Calculated effective electron mass and volume per atom of crystals of space group P-3m1

This table collects calculated effective electron mass and volume per atom for 15 crystals of space group P-3m1. The calculations were carried out in the unnamed code with r2SCAN.

| crystal | electron mass (mₑ) | volume per atom (Å³) |
|---|---|---|
| Cs2RbSn3I9 | 0.087 | 48.058 |
| Ag3IBr2 | 0.206 | 25.695 |
| MgZn2P2 | 0.227 | 17.268 |
| K2PtC2 | 0.262 | 23.728 |
| Mg3ZrSn2O9 | 0.354 | 13.371 |
| HfGeO4 | 0.470 | 25.024 |
| Ba2CaHf3O9 | 0.494 | 14.255 |
| Ba2SrF6 | 0.510 | 18.599 |
| LaLu2BiO6 | 0.543 | 15.938 |
| K3NaTe2O8 | 0.569 | 17.344 |
| Ba3Zr2PbO9 | 0.647 | 15.126 |
| Ba3HfTi2O9 | 0.700 | 13.317 |
| Sr3MgNb2O9 | 0.710 | 12.848 |
| HfSiO4 | 0.796 | 22.206 |
| Zr2HfO6 | 0.957 | 10.918 |

In most cases a larger effective electron mass goes with a smaller volume per atom. One exception concerns HfSiO4 and Mg3ZrSn2O9. The effective electron mass is larger for HfSiO4 (0.796 mₑ) than for Mg3ZrSn2O9 (0.354 mₑ), while the volume per atom of HfSiO4, at 22.206 Å³, is larger than that of Mg3ZrSn2O9, at 13.371 Å³.

The mean effective electron mass is 0.624 mₑ for the 10 crystals that contain oxygen and 0.258 mₑ for all the others. Zr2HfO6 comes out with the largest effective electron mass in the table, 0.957 mₑ, whilst Cs2RbSn3I9 has the smallest effective electron mass, 0.087 mₑ.